Below you'll find minimum direct gaps for 8 crystals that contain titanium. These are calculated values. I used VASP 6.6.1 with HSE03. The structures were relaxed first, with PBEsol. These calculations used them as they were. The mean atomic mass column comes straight from the formula, not from the calculations.

```
crystal,structure,minimum direct gap (eV),mean atomic mass (u)
TiO2,Pbca,3.5,26.62
PbTiO3,cubic perovskite,2.5,60.61
TiO2,fluorite,3.1,26.62
TiSiO4,F-43m,5.8,23.32
Sr2ZrTiO6,Fm-3m,3.7,41.03
BaCaTi2O6,Fm-3m,3.0,36.91
TiNiGe,half-Heusler,1.7,59.73
ZrTiO4,I-4m2,3.8,33.85
```

Crystals with a larger minimum direct gap mostly have a lower mean atomic mass. It's a tendency, not a rule. TiO2 (fluorite) and Sr2ZrTiO6 are a counterexample. With 3.7 eV against 3.1 eV, Sr2ZrTiO6 has the larger minimum direct gap. But its mean atomic mass is higher: 41.03 u, against 26.62 u for TiO2 (fluorite). The minimum direct gap ranges from 1.7 eV for TiNiGe to 5.8 eV for TiSiO4.